**Table of ionisation energy, electron affinity and minimum direct gap for films with (110) faces**

The values in this table are ionisation energy, electron affinity and minimum direct gap for 10 films with (110) faces, calculated in VASP at the PW91 level. All structures used here come from an earlier relaxation with PBEsol.

```
crystal       crystal structure                    film  ionisation energy (eV)  electron affinity (eV)  minimum direct gap (eV)
InAs(110)           zinc blende                  10.8 Å                     4.9                     4.2                      0.7
CuBr(110)           zinc blende                  15.8 Å                     5.1                     4.2                      0.9
SrTe(110)             rock salt                   7.0 Å                     3.8                     2.8                      1.0
InAlN2(110)               I-42d                   8.3 Å                     5.3                     4.3                      1.0
SiGe(110)           zinc blende         7.9 Å, H-capped                     4.7                     3.4                      1.3
MgS(110)              rock salt                   9.2 Å                     5.0                     3.5                      1.5
Al5B2N7(110)                  –  11 Å, B at the surface                     6.5                     5.2                      1.5
ZnCdTe2(110)              I-42d                  11.1 Å                     5.2                     3.7                      1.5
ZnTe(110)           zinc blende                  15.0 Å                     5.2                     3.5                      1.7
HfSiO4(110)            I4_1/amd                   4.6 Å                     7.9                     3.9                      4.1
```

Of all the entries, HfSiO4(110) comes out with the highest ionisation energy (7.9 eV) and SrTe(110) with the lowest (3.8 eV). In most cases, a crystal whose electron affinity is larger also has an ionisation energy that is higher.

An example that does not fit is InAs(110) against ZnTe(110): 4.2 eV against 3.5 eV in electron affinity, but 4.9 eV against 5.2 eV in ionisation energy, so the ionisation energy of InAs(110) is lower. A similar case is InAlN2(110) against HfSiO4(110). The electron affinity of InAlN2(110) is larger (4.3 eV versus 3.9 eV), but its ionisation energy of 5.3 eV is lower than the 7.9 eV of HfSiO4(110).